This table gives calculated values, not measured ones: the band gaps of 9 crystals with the spinel structure that contain oxygen, obtained with HSE06 in the unnamed code. All calculations use structures relaxed beforehand with PBE. The calculations do not produce the mean atomic mass. It comes directly from the chemical formula.

| crystal | band gap (eV) | mean atomic mass (u) |
|---|---|---|
| AlNi2O4 | 0.000 | 29.8 |
| Cu2SnO4 | 0.000 | 44.3 |
| AlPt2O4 | 0.000 | 68.7 |
| Cd2SnO4 | 1.622 | 58.2 |
| Zn2SnO4 | 2.122 | 44.8 |
| MnIn2O4 | 2.150 | 49.8 |
| CdRh2O4 | 2.754 | 54.6 |
| ZnRh2O4 | 2.910 | 47.9 |
| Mg2SnO4 | 3.534 | 33.0 |

The mean atomic mass hardly separates Cu2SnO4 (44.3 u) from Zn2SnO4 (44.8 u), while the band gap does: 0.000 eV against 2.122 eV. In this table, the mean atomic mass and the band gap show no clear relation.